Here you will find 6 films that contain niobium, each with its surface energy, density of states near the Fermi level and work function. None of these values are measured. They come from PBE calculations run in VASP 6.6.1.

```
crystal         crystal structure    film  surface energy (J/m²)  DOS within 0.2 eV of the Fermi level (states/eV per atom)  work function (eV)
Nb2VSn(010)                  Ama2   3.7 Å                    1.9                                                       1.16                4.60
Nb2AsP(100)                  Imm2   5.1 Å                    2.4                                                       0.81                4.56
HfNbAlC(10-10)              P-3m1  11.1 Å                    2.6                                                       0.59                3.91
Nb3B2(100)                 P4/mbm  12.4 Å                    3.1                                                       0.52                3.83
NbC(10-10)               P6_3/mmc  12.8 Å                    2.0                                                       0.49                3.84
Ta2NbV2C5(010)               Immm   8.8 Å                    1.3                                                       0.48                3.82
```

- Nb2VSn(010) has the largest work function in the table, at 4.60 eV. The smallest work function belongs to Ta2NbV2C5(010), at 3.82 eV.
- Across the table, a larger work function tends to go with a higher density of states near the Fermi level.
- Compare NbC(10-10) with Nb3B2(100). Although NbC(10-10) has the larger work function (3.84 eV, against 3.83 eV), its density of states near the Fermi level of 0.49 states/eV per atom is lower than the 0.52 states/eV per atom of Nb3B2(100).
- If you separate the 3 crystals that contain carbon from the others, their mean work function is 3.86 eV, against 4.33 eV for the remainder.